**Calculated maximum shift of a host atom, outward shift of the neighbours and defect formation energy for point defects in crystals that contain titanium**

This memo covers 9 point defects in crystals that contain titanium. For each one the table gives the maximum shift of a host atom, outward shift of the neighbours and defect formation energy, calculated with PET-MAD-S 1.6 in UPET 0.3.1.

```
crystal,crystal structure,defect,max. shift of a host atom (Å),mean outward shift of neighbours (Å),defect formation energy (eV)
Ti5Ga4,P6_3/mcm,"Ti vacancy (11-fold site), cell of 35 atoms",0.4,-0.105,0.8
Ti5Te4,I4/m,"Te vacancy, cell of 26 atoms",0.1,-0.026,2.0
Ti2NbN3,Immm,"N vacancy (site 1 of 2), cell of 29 atoms",0.0,0.002,1.9
ZrTi3Si8,Cm,"Si-on-Ti antisite (site 1 of 2), cell of 24 atoms",0.2,0.021,4.4
Ti5NbRu6,I4/mmm,"Ti vacancy (site 1 of 3), cell of 23 atoms",0.1,0.025,3.6
Ti5CN4,R-3m,"N vacancy (site 2 of 2), cell of 39 atoms",0.1,0.050,2.7
Ti3Ir,Pm-3n,"Ti-on-Ir antisite, cell of 32 atoms",0.1,0.054,0.6
Ti8C5,R-3m,"C vacancy (site 3 of 3), cell of 25 atoms",0.1,0.062,-0.2
PbTiO3,P4mm,"Pb-on-Ti antisite, cell of 30 atoms",0.3,0.156,7.9
```

Comparing outward shift of the neighbours with defect formation energy across these crystals gives no recognisable trend. The Pb-on-Ti antisite in PbTiO3 has the largest outward shift of the neighbours in the table, at 0.156 Å, and the Ti vacancy in Ti5Ga4 the smallest outward shift of the neighbours, at -0.105 Å. I treat the defects as neutral, with energies for exchanging atoms with the pure elements.